The table below holds electron affinity, ionisation energy and minimum direct gap for 12 films with (0001) faces that contain oxygen. All values were calculated with HSE06@PBE using GPAW. Geometry from a prior relaxation with PBEsol.

| crystal | crystal structure | film | electron affinity (eV) | ionisation energy (eV) | minimum direct gap (eV) |
|---|---|---|---|---|---|
| SnO2(0001) | P3_221 | 6.3 Å | 6.18 | 9.133 | 3.0 |
| Bi2O3(0001) | R-3c | 9.2 Å | 1.75 | 4.910 | 3.2 |
| Al3InO6(0001) | – | 9 Å, In at the surface | 2.20 | 5.793 | 3.6 |
| Si7Se2O12(0001) | – | 13 Å, Se at the surface | 3.55 | 7.173 | 3.6 |
| Y2O3(0001) | R-3c | 5.0 Å | 1.07 | 4.550 | 3.9 |
| Ga2O3(0001) | R-3c | 6.7 Å | 3.63 | 8.500 | 4.9 |
| GeO2(0001) | P3_121 | 9.5 Å | 4.20 | 9.606 | 5.5 |
| AlGaO3(0001) | R-3 | 8.8 Å | 2.44 | 7.955 | 5.5 |
| SiO2(0001) | P3_221 | 12.7 Å | 4.04 | 9.733 | 5.8 |
| Lu2O3(0001) | P-3m1 | 11.3 Å | 2.18 | 7.995 | 5.9 |
| Al2O3(0001) | R-3c | 13.0 Å | 1.33 | 7.905 | 6.6 |
| CO2(0001) | P3_221 | 6.1 Å | 3.33 | 10.608 | 7.5 |

SnO2(0001) has the largest electron affinity in the table, 6.18 eV. Y2O3(0001) has the smallest, 1.07 eV. Where the ionisation energy is higher, the electron affinity is mostly larger too. Lu2O3(0001) and Si7Se2O12(0001) go against the trend. Ionisation energy: 7.995 eV and 7.173 eV. Electron affinity: 2.18 eV and 3.55 eV, so the electron affinity of Lu2O3(0001) is smaller. CO2(0001) and SnO2(0001) also go against the trend: CO2(0001) has the higher ionisation energy (10.608 eV vs. 9.133 eV), but its electron affinity is smaller (3.33 eV vs. 6.18 eV). Averaged over the 3 crystals that contain aluminium, the electron affinity is 1.99 eV. Over the rest it is 3.33 eV.